# Computed density, mean nearest-neighbour distance and formation energy across crystals that contain nickel

For 14 crystals that contain nickel, we calculated the density, mean nearest-neighbour distance and formation energy using r2SCAN+rVV10 as implemented in the unnamed plane-wave code, and the results are collected here. The mean atomic mass is not a calculated result but follows directly from the formula.

| crystal | mean atomic mass (u) | density (g/cm³) | mean nearest-neighbour distance (Å) | formation energy (eV/atom) |
|---|---|---|---|---|
| FeNiSi4 (R-3m) | 37.8 | 4.95 | 2.293 | -0.30 |
| CoNi3Si4 (R3) | 43.4 | 6.66 | 2.320 | -0.44 |
| SrNiS3 (P6_3/mmc) | 48.5 | 4.05 | 2.453 | -1.11 |
| CoNiIrSi6 (Imm2) | 53.2 | 6.57 | 2.315 | -0.46 |
| LaNiC2 (Amm2) | 55.4 | 6.68 | 1.869 | -0.39 |
| Ni2Cu7 (P-31m) | 62.5 | 9.41 | 2.489 | 0.02 |
| Ni2PdRuSi2Ge2 (Pm) | 65.8 | 8.08 | 2.347 | -0.43 |
| NiPdSiGe (P2_1/m) | 66.5 | 7.91 | 2.359 | -0.42 |
| Nb2VNi (Ama2) | 73.9 | 8.22 | 2.514 | -0.06 |
| NiCu2Sb (Heusler) | 76.9 | 9.33 | 2.610 | 0.18 |
| NiCu7Ag2Pd2 (Pmm2) | 77.7 | 10.10 | 2.579 | 0.02 |
| NiPdGe (P4/nmm) | 79.2 | 9.86 | 2.384 | -0.45 |
| Rb2NiTe2 (Immm) | 97.0 | 4.87 | 2.976 | -0.79 |
| Ni5AuSn6 (R-3) | 100.2 | 9.42 | 2.544 | -0.22 |

The mean nearest-neighbour distance ranges from 1.869 Å for LaNiC2 to 2.976 Å for Rb2NiTe2. As a general tendency, the mean atomic mass is higher in crystals whose mean nearest-neighbour distance is larger. An exception appears for CoNi3Si4 and LaNiC2, where CoNi3Si4 has the larger mean nearest-neighbour distance (2.320 Å against 1.869 Å) but a lower mean atomic mass (43.4 u against 55.4 u). We see the same departure for SrNiS3 compared with Ni2PdRuSi2Ge2. The mean nearest-neighbour distance is larger for SrNiS3 (2.453 Å against 2.347 Å), yet the mean atomic mass is lower for SrNiS3 (48.5 u against 65.8 u). For Nb2VNi and Ni5AuSn6, the mean nearest-neighbour distance is almost the same (2.514 Å and 2.544 Å), while the mean atomic mass differs markedly (73.9 u and 100.2 u).